What follows is a table of band gaps for 8 crystals of space group R3m that contain oxygen, computed with HSE06@PBE in GPAW. For the structures themselves, a prior relaxation with PBE was used. The column for mean atomic mass doesn't depend on the calculations at all, only on the formula.

```
crystal     mean atomic mass (u)  band gap (eV)
CsRbCl2O6                  38.53           7.04
RbClO3                     33.78           6.99
RbBrO3                     42.67           5.67
Si2GeSnO8                  31.29           4.94
SrZrHfSnO6                 57.20           4.54
HfSnPb2O6                  80.76           4.49
RbIO3                      52.07           3.85
ZnGaTlO4                   57.64           1.83
```

Crystals with a larger band gap mostly have a lower mean atomic mass, though not in every case. Compare CsRbCl2O6 with Si2GeSnO8: CsRbCl2O6 has the larger band gap, 7.04 eV against 4.94 eV, while its mean atomic mass of 38.53 u is higher than the 31.29 u of Si2GeSnO8.